Computed net spin moment per atom and surface energy of films that contain cobalt

Here we turn to 16 films that contain cobalt. Their net spin moment per atom and surface energy, as listed in the table, come from calculations with PBEsol performed in Quantum ESPRESSO.

```
crystal,crystal structure,film,net moment per atom (μB),surface energy (J/m²)
CoRh(11-20),WC type,6.5 Å,1.370,2.76
MnBe2Co(110),Heusler,3.7 Å,1.024,2.69
TiCoO3(0001),R-3,18.4 Å,0.600,0.90
CoPd(11-20),WC type,7.9 Å,1.149,2.10
InCo(110),CsCl type,13.0 Å,0.019,1.34
Co3Si2(11-20),P-6m2,5.6 Å,0.373,2.16
CoSi2(110),P4/mmm,3.8 Å,0.000,1.68
Co3Ag(100),Pmmn,6.2 Å,1.341,1.89
FeCo6(11-20),R-3m,6.1 Å,1.869,2.86
Co5Ru(100),C2/m,6.1 Å,1.513,2.65
CaCoNiP2(100),I-4m2,5.7 Å,0.000,1.46
FeCoNi(100),I4mm,6.1 Å,1.743,2.78
CoNiPt(100),P4/nmm,5.3 Å,1.001,2.15
Co3Pd(100),Imm2,6.4 Å,1.488,2.52
AlFeCoNi(110),P4mm,8.1 Å,1.085,2.01
ZrCoNiSi2(100),I-4m2,5.6 Å,0.059,2.64
```

Broadly speaking, surface energy and net spin moment per atom move together: the crystals whose surface energy is higher mostly show a larger net spin moment per atom. The tendency is not without exceptions. Thus ZrCoNiSi2(100) has a higher surface energy than Co3Ag(100) (2.64 J/m² against 1.89 J/m²), yet its net spin moment per atom is smaller: 0.059 μB compared with 1.341 μB. At the upper end of the surface energy values stands FeCo6(11-20) with 2.86 J/m². The lower end is held by TiCoO3(0001), with 0.90 J/m².